# Table of band gap, electron affinity and ionisation energy for films with (11-20) faces

This table summarises the band gap, electron affinity and ionisation energy of 9 films with (11-20) faces. Each value comes from an r2SCAN+D4 calculation run in the unnamed code. All structures were first relaxed with PBEsol and then used unchanged in the calculations.

<table>
<tr><th>crystal</th><th>crystal structure</th><th>film</th><th>band gap (eV)</th><th>electron affinity (eV)</th><th>ionisation energy (eV)</th></tr>
<tr><td>InF3(11-20)</td><td>R-3c</td><td>8.1 Å</td><td>3.879</td><td>6.16</td><td>10.0</td></tr>
<tr><td>Al2GaAs3(11-20)</td><td>P3m1</td><td>6.0 Å</td><td>0.486</td><td>4.99</td><td>5.5</td></tr>
<tr><td>GaIn3N4(11-20)</td><td>R3m</td><td>8.6 Å</td><td>0.685</td><td>4.66</td><td>5.3</td></tr>
<tr><td>GaInSb2(11-20)</td><td>R3m</td><td>6.7 Å</td><td>0.218</td><td>4.55</td><td>4.8</td></tr>
<tr><td>In2AsP(11-20)</td><td>R3m</td><td>6.3 Å</td><td>0.735</td><td>4.52</td><td>5.3</td></tr>
<tr><td>Zn2Hg3Te4Se(11-20)</td><td>R3m</td><td>6.6 Å</td><td>1.427</td><td>3.86</td><td>5.3</td></tr>
<tr><td>ZnHgSeS(11-20)</td><td>P3m1</td><td>4.0 Å</td><td>2.337</td><td>3.72</td><td>6.1</td></tr>
<tr><td>Al2O3(11-20)</td><td>R-3</td><td>9.6 Å</td><td>4.408</td><td>3.23</td><td>7.6</td></tr>
<tr><td>Na3I2Br(11-20)</td><td>P-6m2</td><td>4.3 Å</td><td>4.770</td><td>2.06</td><td>6.8</td></tr>
</table>

- In terms of band gap, the extremes are Na3I2Br(11-20) (4.770 eV) and GaInSb2(11-20) (0.218 eV).
- On the whole, the band gap tends to rise with the ionisation energy.
- The tendency does not hold for InF3(11-20) and Na3I2Br(11-20). The ionisation energy is 10.0 eV for InF3(11-20) and 6.8 eV for Na3I2Br(11-20), while the band gap is 3.879 eV and 4.770 eV respectively, so the band gap of InF3(11-20) is smaller.
- The 3 crystals that contain gallium have a mean band gap of 0.463 eV, compared with 2.926 eV for the rest.